For 6 crystals of space group P4/mmm, the mean nearest-neighbour distance and effective hole mass were calculated with r2SCAN in VASP 6.6.1. The results follow.

| crystal | mean nearest-neighbour distance (Å) | hole mass (mₑ) |
|---|---|---|
| Cs2ZnPbBr6 | 2.93 | 0.232 |
| Cs2YAgI6 | 3.18 | 0.425 |
| KZn4As3 | 2.64 | 0.541 |
| La2ScAlO6 | 2.07 | 0.766 |
| Ca2SO | 2.67 | 0.798 |
| ScAlBi2O6 | 2.06 | 1.443 |

The mean nearest-neighbour distance ranges from 2.06 Å for ScAlBi2O6 to 3.18 Å for Cs2YAgI6. Crystals with a larger effective hole mass tend to have a smaller mean nearest-neighbour distance. The trend does not hold for Cs2YAgI6 against Cs2ZnPbBr6. Although Cs2YAgI6 has a larger effective hole mass, 0.425 mₑ compared with 0.232 mₑ, its mean nearest-neighbour distance of 3.18 Å is larger than the 2.93 Å of Cs2ZnPbBr6. It should be kept in mind that such calculations do not establish whether these crystals can all be made. Some exist only on paper.